# Lattice parameter a and density of crystals of the ReO3 type that contain hydrogen

The values below are calculated with PBE in VASP 6.6.1 and cover the lattice parameter a and density of 6 crystals of the ReO3 type that contain hydrogen. We take the mean atomic mass from the formula, so it does not depend on the calculations.

```
crystal  mean atomic mass (u)  a (Å)  density (g/cm³)
AsH3                     19.5   3.63             2.72
MoH3                     24.7   3.53             3.74
Ti3H                     36.2   3.97             3.83
RhH3                     26.5   3.33             4.76
Er3H                    125.7   4.94             6.91
Mo3H                     72.2   3.89             8.12
```

- The data show a broad trend in which the lattice parameter a is larger where the mean atomic mass is higher.
- Compared with AsH3, RhH3 has a higher mean atomic mass (26.5 u against 19.5 u) but a smaller lattice parameter a (3.33 Å against 3.63 Å), contrary to the trend.
- Of all crystals listed, Er3H shows the largest lattice parameter a, at 4.94 Å, while RhH3 shows the smallest, at 3.33 Å.

Because PBE usually gives slightly larger volumes than measured, the densities it yields are slightly too low.